Crystals of space group P3m1, calculated densities of states near the Fermi level

The densities of states near the Fermi level below were calculated for 11 crystals of space group P3m1 with r2SCAN+D3(BJ), using GPAW. Structures were relaxed beforehand with PBE+D3(BJ). Mean atomic masses are fixed by the formulas and need no calculation.

| crystal | mean atomic mass (u) | DOS within 0.2 eV of the Fermi level (states/eV per atom) |
|---|---|---|
| In2Te3 | 122 | 0.28 |
| CdHgAsBr | 117 | 0.11 |
| Hg2PCl | 117 | 0.14 |
| GaCuSb2Te5 | 113 | 0.24 |
| GePbAs2 | 107 | 0.10 |
| CdHgAsCl | 106 | 0.14 |
| SnTeS | 93 | 0.25 |
| GaCuSb2Se5 | 86 | 0.19 |
| SrGeAs2 | 78 | 0.47 |
| GeSeS | 61 | 0.15 |
| GaCuSb2S5 | 60 | 0.17 |

Density of states near the Fermi level ranges from 0.10 states/eV per atom for GePbAs2 to 0.47 states/eV per atom for SrGeAs2. Sorting by density of states near the Fermi level leaves the mean atomic mass without a clear pattern. Replacing one element by its heavier group neighbours raises the density of states near the Fermi level each time: GaCuSb2S5 0.17 states/eV per atom, GaCuSb2Se5 0.19 states/eV per atom, GaCuSb2Te5 0.24 states/eV per atom. The 3 crystals that contain mercury have a mean density of states near the Fermi level of 0.13 states/eV per atom. The others average 0.23 states/eV per atom.